Bulk modulus, elastic constant C33 and elastic constant C13 for a set of crystals of space group R-3

Calculations with CHGNet 0.3.0, carried out in the chgnet package, provide the bulk modulus, elastic constant C33 and elastic constant C13 of the 15 crystals of space group R-3 listed in the table below.

```json
[
  {"crystal": "Mn3SO6", "bulk modulus (GPa)": 207.8, "C33 (GPa)": 247.9, "C13 (GPa)": 173},
  {"crystal": "Y2ZnNiO6", "bulk modulus (GPa)": 158.9, "C33 (GPa)": 212.9, "C13 (GPa)": 110},
  {"crystal": "In6MoO12", "bulk modulus (GPa)": 133.5, "C33 (GPa)": 190.5, "C13 (GPa)": 102},
  {"crystal": "Mn3SeO6", "bulk modulus (GPa)": 126.8, "C33 (GPa)": 160.0, "C13 (GPa)": 101},
  {"crystal": "Li2NbVO6", "bulk modulus (GPa)": 138.0, "C33 (GPa)": 222.3, "C13 (GPa)": 98},
  {"crystal": "Li2TaNbO6", "bulk modulus (GPa)": 126.1, "C33 (GPa)": 219.7, "C13 (GPa)": 92},
  {"crystal": "La2CdNiO6", "bulk modulus (GPa)": 132.2, "C33 (GPa)": 185.0, "C13 (GPa)": 91},
  {"crystal": "Li2NbSbO6", "bulk modulus (GPa)": 128.8, "C33 (GPa)": 198.7, "C13 (GPa)": 91},
  {"crystal": "HfNiO3", "bulk modulus (GPa)": 136.2, "C33 (GPa)": 172.8, "C13 (GPa)": 89},
  {"crystal": "Na2TaOsO6", "bulk modulus (GPa)": 116.0, "C33 (GPa)": 173.5, "C13 (GPa)": 83},
  {"crystal": "Na2VOsO6", "bulk modulus (GPa)": 122.8, "C33 (GPa)": 195.3, "C13 (GPa)": 83},
  {"crystal": "Ga2O3", "bulk modulus (GPa)": 136.2, "C33 (GPa)": 176.4, "C13 (GPa)": 67},
  {"crystal": "Al2O3", "bulk modulus (GPa)": 164.4, "C33 (GPa)": 261.7, "C13 (GPa)": 64},
  {"crystal": "Lu2O3", "bulk modulus (GPa)": 118.7, "C33 (GPa)": 149.8, "C13 (GPa)": 60},
  {"crystal": "LiNbO3", "bulk modulus (GPa)": 65.6, "C33 (GPa)": 88.0, "C13 (GPa)": 25}
]
```

The elastic constant C33 ranges from 88.0 GPa for LiNbO3 to 261.7 GPa for Al2O3. The bulk modulus and the elastic constant C33 tend to increase together: crystals with a higher bulk modulus mostly show a higher elastic constant C33.

Compared with Li2TaNbO6, HfNiO3 has the higher bulk modulus (136.2 GPa against 126.1 GPa) and nevertheless the lower elastic constant C33 (172.8 GPa against 219.7 GPa), contrary to the tendency. A further exception is found for Ga2O3 and Li2NbSbO6. Although Ga2O3 has the higher bulk modulus (136.2 GPa against 128.8 GPa), its elastic constant C33 of 176.4 GPa is lower than that of Li2NbSbO6, which is 198.7 GPa.